For 13 crystals that contain chlorine, the band gaps listed here come from calculations with LDA, carried out in Elk 10.4.9. The crystal structures used here had previously been brought to equilibrium with r2SCAN+D3(BJ). The mean atomic mass shown alongside follows from the formula alone and is not a calculated result.

```
crystal           band gap (eV)  mean atomic mass (u)
LiCl (CsCl type)            4.3                  21.2
LiCl (I4/mmm)               5.4                  21.2
ScCl3 (R-3)                 3.5                  37.8
TiCl4 (C2/c)                2.2                  37.9
ZrCl4 (P2/c)                3.4                  46.6
SnCl4 (P-43m)               2.6                  52.1
YCl (wurtzite)              0.0                  62.2
YCl (R-3m)                  0.0                  62.2
YCl (CsCl type)             0.0                  62.2
YCl (P-3m1)                 0.0                  62.2
HfCl4 (P2/c)                3.8                  64.1
HfCl3 (P6_3/mcm)            0.0                  71.2
LaCl (R-3m)                 0.0                  87.2
```

There is a general trend linking the two properties. Crystals whose band gap is larger mostly have a mean atomic mass that is lower. The trend does not always hold. HfCl4 has a larger band gap than TiCl4 (3.8 eV against 2.2 eV), yet its mean atomic mass is higher: 64.1 u compared with 37.9 u. The 4 crystals in the table that contain yttrium have a mean band gap of 0.0 eV, compared with 2.8 eV for the rest.